We look at 13 crystals that contain potassium. The table gives their band gap and formation energy. The values were calculated in SIESTA with PBE.

| crystal | band gap (eV) | formation energy (eV/atom) |
|---|---|---|
| KInPt (half-Heusler) | 0.000 | -0.0128 |
| KLa2TaO6 (P4mm) | 2.007 | -3.0308 |
| K2Ba3Sr3 (R3m) | 0.000 | 0.0947 |
| KRu2S6 (Fd-3m) | 0.000 | -0.1671 |
| K2La2Zr3O10 (I4/mmm) | 3.123 | -3.1833 |
| KNaPb7 (P3m1) | 0.000 | -0.0720 |
| K2TaBiO6 (P4/mmm) | 0.000 | -1.8364 |
| RbK3H4 (Pm-3m) | 3.096 | -0.3118 |
| K2GeBr6 (P4/mnc) | 0.803 | -1.4138 |
| KScSn2O6 (Amm2) | 0.713 | -1.8553 |
| K2NbBiO6 (Fm-3m) | 0.000 | -1.7980 |
| KNaGe7 (P3m1) | 0.000 | 0.0181 |
| KInIr (half-Heusler) | 0.000 | 0.6352 |

As a rule, the formation energy is lower in the crystals whose band gap is larger. The rule is not strict. The trend fails for RbK3H4 and K2TaBiO6. Their band gap values are 3.096 eV and 0.000 eV. Their formation energy values are -0.3118 eV/atom and -1.8364 eV/atom. The formation energy of RbK3H4 is higher, although its band gap is larger. KInIr has the highest formation energy in the table, 0.6352 eV/atom. The lowest formation energy belongs to K2La2Zr3O10, with -3.1833 eV/atom. K2La2Zr3O10 and RbK3H4 have nearly the same band gap, 3.123 eV and 3.096 eV. Their formation energy differs clearly: -3.1833 eV/atom against -0.3118 eV/atom.